Listed are 11 crystals that contain arsenic with their volume per atom and density, as calculated by LDA in CP2K 2026.2.

| crystal | structure | volume per atom (Å³) | density (g/cm³) |
|---|---|---|---|
| Sb2As2Te5Se | Cm | 28.5 | 6.47 |
| Al5InSb5As | Pm | 28.2 | 4.59 |
| GaInSbAs | Pmm2 | 27.7 | 5.71 |
| InAs | wurtzite | 27.6 | 5.70 |
| In4As3P | Pc | 26.9 | 5.51 |
| Sc4SbAs3Te4Se8 | R3m | 24.1 | 5.75 |
| GaInAsP | P3m1 | 23.5 | 5.12 |
| CdSiAs2 | Aem2 | 23.4 | 5.14 |
| SbAsP2 | P1 | 21.3 | 5.05 |
| Al5InAs2N4 | Cm | 14.3 | 4.41 |
| Fe3NiAs4 | Pm | 12.7 | 8.62 |

- A clear connection between the density and the volume per atom is not apparent in these data.
- Mean atomic mass divided by volume per atom gives the density. When u and Å³ are used, the value is converted to g/cm³ with a factor of 1.6605.
- At the ends of the range of the volume per atom stand Sb2As2Te5Se (28.5 Å³) and Fe3NiAs4 (12.7 Å³).

Calculations of this kind do not show whether all of these crystals can be made, and some of them exist only on paper.